**On the bulk modulus and volume per atom of crystals that contain boron**

The following table gathers calculated bulk modulus and volume per atom for 13 crystals that contain boron. The calculations were performed in UPET 0.3.1 at the PET-OMat-S level. The mean atomic mass depends only on the formula and is therefore not a calculated quantity.

```
crystal,structure,bulk modulus (GPa),volume per atom (Å³),mean atomic mass (u)
GaB2Sb2As,Imm2,82.19,20.00,68.3
Cd3Ge3B2C2,P-6m2,83.65,15.95,60.1
Li3Hf2Ir3B,R3m,147.22,13.94,107.3
ZrHf2BCN,Pm,205.72,12.87,80.8
B8SbAsP6,Amm2,137.97,12.72,29.3
AlBAsN,P3m1,137.13,12.68,31.7
Al6GaBN8,F-43m,198.30,10.20,22.2
AlGa2BN4,R3m,201.26,10.02,29.2
LaYB8C4,I4/mmm,218.29,9.26,25.9
RuOsB4,Pmm2,286.33,9.15,55.8
MnFe3B2,Fmm2,155.45,9.02,40.7
MoB4,Immm,248.41,8.56,27.8
MnCrB4,Pmmm,248.08,7.56,25.0
```

Taken as a whole, the table shows the bulk modulus decreasing as the volume per atom increases, albeit not in every case. Compare ZrHf2BCN with MnFe3B2: the volume per atom is larger for ZrHf2BCN (12.87 Å³, against 9.02 Å³), whereas the bulk modulus is higher (205.72 GPa, against 155.45 GPa).